I ran r2SCAN calculations in the unnamed code for 10 films that contain titanium, and the table gives the resulting minimum direct gap and ionisation energy.

| crystal | crystal structure | film | minimum direct gap (eV) | ionisation energy (eV) |
|---|---|---|---|---|
| TiO2(100) | Pbcn | 11.3 Å | 2.90 | 8.104 |
| TiSiO4(100) | Cmmm | 9.4 Å | 1.06 | 7.785 |
| TiGeO4(010) | Cmmm | 9.6 Å | 1.19 | 7.770 |
| TiZnO3(10-11) | R-3 | 4.2 Å | 3.52 | 6.527 |
| KLaTi2O6(100) | I-42m | 8.2 Å | 2.70 | 6.354 |
| HfTiO4(001) | P2/c | 7.7 Å | 2.74 | 6.303 |
| SrZrTiPbO6(100) | I-4 | 8.6 Å | 2.90 | 5.999 |
| BaTiAg2S4(010) | I222 | 7.0 Å | 1.52 | 5.843 |
| SrTiO3(100) | I4/mcm | 5.5 Å | 3.54 | 5.708 |
| BaTiS4(001) | C2/c | 11.1 Å | 1.68 | 5.449 |

Comparing the minimum direct gap with the ionisation energy across the table, no consistent relation emerges. TiSiO4(100) shows the smallest minimum direct gap (1.06 eV), and SrTiO3(100) the largest (3.54 eV).